The table lists the Poisson's ratio, density and mean nearest-neighbour distance of 13 crystals of two elements, calculated with PBE+D3(BJ) in VASP. The mean atomic mass required no calculation. It was determined from the formula of each crystal.

```
crystal    structure  Poisson's ratio  density (g/cm³)  mean nearest-neighbour distance (Å)  mean atomic mass (u)
CdO        rock salt            0.342            7.997                                 2.37                  64.2
HfS2            Pa-3            0.340            6.661                                 2.55                  80.9
PbO           P4/nmm            0.331            9.163                                 2.34                 111.6
InN         wurtzite            0.321            6.789                                 2.17                  64.4
La3In     Cu3Au type            0.284            7.120                                 3.53                 132.9
AlSb     zinc blende            0.272            4.233                                 2.67                  74.4
VCl2       CdI2 type            0.266            3.204                                 2.47                  40.6
InTe           P-6m2            0.259            5.720                                 2.83                 121.2
GeO2        P4_2/mnm            0.255            6.042                                 1.90                  34.9
VI2        CdI2 type            0.255            5.497                                 2.81                 101.6
BeBr2           Ibam            0.237            3.554                                 2.19                  56.3
SrO        rock salt            0.232            5.012                                 2.58                  51.8
Sc2Te3          R-3m            0.231            5.521                                 2.86                  94.5
```

The calculated Poisson's ratio was highest for CdO (0.342) and lowest for Sc2Te3 (0.231). A higher density generally went together with a higher Poisson's ratio. One exception was Sc2Te3: its density was higher than that of VCl2 (5.521 g/cm³ against 3.204 g/cm³), yet its Poisson's ratio was lower (0.231 against 0.266).